## Computed work function and density of states near the Fermi level of selected films that contain germanium

For 11 films that contain germanium, the work function and density of states near the Fermi level were calculated with PBEsol, using VASP, and are listed in the table.

| crystal | crystal structure | film | work function (eV) | DOS within 0.2 eV of the Fermi level (states/eV per atom) |
|---|---|---|---|---|
| Pd2SiGe(010) | P2_1/m | 5.2 Å | 4.60 | 0.424 |
| LiTlGe(10-10) | P6_3mc | 3.9 Å | 3.88 | 0.546 |
| NiRuGe2(110) | P4/mmm | 8.5 Å | 4.70 | 0.653 |
| MoSiGe(100) | I4mm | 11.4 Å | 4.77 | 0.593 |
| CoRuSiGe(001) | P2_1 | 9.4 Å | 4.70 | 0.783 |
| PdPtGe2(010) | Pmn2_1 | 11.4 Å | 4.70 | 0.319 |
| Ni4SiGe(010) | – | 10 Å, Ge at the surface | 4.67 | 0.626 |
| LaPtGe(110) | I4_1md | 7.5 Å | 3.60 | 0.734 |
| PtGe2(001) | Pnnm | 4.4 Å | 4.84 | 0.468 |
| W3Si4Ge2(010) | Fmm2 | 13.8 Å | 4.41 | 0.526 |
| Si2GeC(11-20) | P3m1 | 8.5 Å | 4.37 | 0.179 |

In this table, the work function and the density of states near the Fermi level show no clear relation to each other. The work function of PdPtGe2(010), 4.70 eV, is close to the 4.67 eV of Ni4SiGe(010). Their values of the density of states near the Fermi level are well apart, 0.319 states/eV per atom and 0.626 states/eV per atom.